The following 9 silicon interstitials are shown with maximum shift of a host atom, density of states near the Fermi level and defect formation energy. The calculations used PBE and were run in VASP.

| crystal | crystal structure | defect | max. shift of a host atom (Å) | DOS within 0.4 eV of the Fermi level (states/eV per atom) | defect formation energy (eV) |
|---|---|---|---|---|---|
| PtSi | Pnma | Si interstitial, cell of 33 atoms | 0.34 | 0.3 | 6.0 |
| TiSi | Pnma | Si interstitial, cell of 33 atoms | 0.31 | 0.5 | 5.4 |
| CoNi3Si8 | Pm-3m | Si interstitial, cell of 25 atoms | 0.33 | 0.3 | 4.2 |
| PdPtSi2 | Pmn2_1 | Si interstitial, cell of 33 atoms | 1.88 | 0.3 | 3.8 |
| ZrTiSi2 | Pmn2_1 | Si interstitial, cell of 33 atoms | 0.32 | 0.4 | 3.5 |
| Sc2Pt3Si2 | Pbam | Si interstitial, cell of 29 atoms | 0.46 | 0.3 | 3.0 |
| Si3GeSn2 | Imm2 | Si interstitial, cell of 31 atoms | 1.17 | 0.2 | 2.0 |
| LaRuSi | P4/nmm | Si interstitial, cell of 25 atoms | 0.52 | 0.6 | 1.4 |
| WSiC2 | P6_3mc | Si interstitial, cell of 33 atoms | 2.01 | 0.4 | 1.3 |

The maximum shift of a host atom is largest for the Si interstitial in WSiC2 (2.01 Å) and smallest for the Si interstitial in TiSi (0.31 Å). Crystals with a larger maximum shift of a host atom mostly have a lower defect formation energy. The Si interstitial in PtSi and the Si interstitial in ZrTiSi2 go against this. The maximum shift of a host atom of the Si interstitial in PtSi is larger, 0.34 Å against 0.32 Å. Yet its defect formation energy is higher, 6.0 eV against 3.5 eV.